Calculated gap between filled and empty levels and substitution energy of germanium-doped crystals that contain silicon

The table lists the gap between filled and empty levels and substitution energy of 10 germanium-doped crystals that contain silicon, calculated with PBEsol in GPAW.

```
crystal     crystal structure                      defect  gap between filled and empty levels (eV)  substitution energy (eV)
HfPdSi                   Pnma  Ge-doped, cell of 24 atoms                                     0.000                     0.361
Cu2HgSiSe4                I-4  Ge-doped, cell of 32 atoms                                     0.000                     0.323
CoSi                    P2_13  Ge-doped, cell of 32 atoms                                     0.000                     0.970
SrSi2                  P4_332  Ge-doped, cell of 24 atoms                                     0.000                    −0.060
Si3Sn                     R3m  Ge-doped, cell of 28 atoms                                     0.083                    −0.120
ZnSiAs2                 I-42d  Ge-doped, cell of 32 atoms                                     0.892                     0.172
Si4SnC5                  P3m1  Ge-doped, cell of 40 atoms                                     0.953                     1.159
Si3SnC4                  P3m1  Ge-doped, cell of 32 atoms                                     1.024                     1.124
Si3N4                   I-43d  Ge-doped, cell of 28 atoms                                     3.687                     2.329
ZrHfSi2O8               I-4m2  Ge-doped, cell of 48 atoms                                     4.702                     3.638
```

Where the substitution energy is higher, the gap between filled and empty levels is usually larger too. One departure from the trend concerns Ge-doped CoSi and Ge-doped ZnSiAs2. The substitution energy is 0.970 eV for Ge-doped CoSi and 0.172 eV for Ge-doped ZnSiAs2, while the gap between filled and empty levels is 0.000 eV and 0.892 eV respectively, so the gap between filled and empty levels of Ge-doped CoSi is smaller. Ge-doped HfPdSi is a further exception when compared with Ge-doped Si3Sn. Its substitution energy is higher, 0.361 eV versus −0.120 eV, but its gap between filled and empty levels is smaller, 0.000 eV versus 0.083 eV.

Each defect is neutral, and its energy is calculated for atoms exchanged with the pure elements.